**Summary of computed layer spacing, interlayer binding energy and mean nearest-neighbour distance for sheets that contain bismuth**

We calculated the layer spacing, interlayer binding energy and mean nearest-neighbour distance of 6 sheets that contain bismuth with MACE-MPA-0+D3(BJ) as implemented in MACE, and the values are collected in the table.

| crystal | form | layer spacing (Å) | binding energy of the two layers (J/m²) | mean nearest-neighbour distance (Å) |
|---|---|---|---|---|
| BiSbTe2S | turned 180°, Te over Te | 10.76 | 0.2460 | 2.969 |
| Bi2Te3 | turned 180°, Te over Te | 11.34 | 0.2613 | 3.093 |
| Bi2Te2Se | turned 180°, Te over Te | 11.03 | 0.2648 | 3.052 |
| BiSbTeSe2 | parallel, Se over Te | 9.64 | 0.3846 | 2.907 |
| BiSbTe2Se | parallel, Te over Se | 9.97 | 0.4497 | 3.013 |
| BiSbTe3 | turned 180°, Te over Bi | 10.27 | 0.4794 | 3.056 |

Among these crystals, the mean nearest-neighbour distance reached its maximum of 3.093 Å for Bi2Te3 and its minimum of 2.907 Å for BiSbTeSe2. Crystals with a larger mean nearest-neighbour distance generally had a larger layer spacing, although the trend was not strict. Compared with BiSbTe2S, BiSbTe2Se had a larger mean nearest-neighbour distance (3.013 Å against 2.969 Å) but a smaller layer spacing (9.97 Å against 10.76 Å), contrary to the trend.